# Calculated band gap, density and volume per atom for crystals that contain strontium

The table below lists the band gap, density and volume per atom of 11 crystals that contain strontium, which I calculated with TPSS in VASP 6.6.1.

```
crystal,band gap (eV),density (g/cm³),volume per atom (Å³)
SrSnO3 (R-3c),1.87,6.2,13.618
Sr2HfTiO6 (Fm-3m),2.57,6.3,13.047
SrNbO3 (cubic perovskite),0.00,5.6,13.637
SrCo2P2 (I4/mmm),0.00,5.4,16.362
SrCaZn5Ni5 (Cmm2),0.00,6.8,15.205
Sr2NbSbO6 (Pmm2),0.57,4.9,16.425
SrCaO2 (P4/mmm),3.43,4.2,15.782
BaSrTa2O6 (P4/mmm),0.00,8.4,13.570
SrHfO3 (R-3c),4.22,7.6,13.788
Sr2NbBiO6 (Pmm2),1.50,5.5,17.263
Sr2HfSnO6 (I4/m),4.15,6.9,13.633
```

I get the largest volume per atom for Sr2NbBiO6, at 17.263 Å³, and the smallest volume per atom for Sr2HfTiO6, at 13.047 Å³. On the whole, the volume per atom is smaller where the density is higher. SrHfO3 and SrSnO3 go against this. SrHfO3 has the higher density of the two, 7.6 g/cm³ compared with 6.2 g/cm³, but its volume per atom, 13.788 Å³, is larger than the 13.618 Å³ of SrSnO3. I checked why SrHfO3 beats SrSnO3 in density when it has the larger volume per atom. Mean atomic mass is 62.82 u for SrHfO3 and 50.87 u for SrSnO3, and density is mass over volume per atom, so the heavier atoms settle it. SrNbO3 and Sr2NbBiO6 have nearly the same density (5.6 g/cm³ and 5.5 g/cm³) but clearly different volumes per atom: 13.637 Å³ and 17.263 Å³. Taking only the 3 crystals that contain hafnium, I get a mean volume per atom of 13.489 Å³, against 15.233 Å³ for all other entries.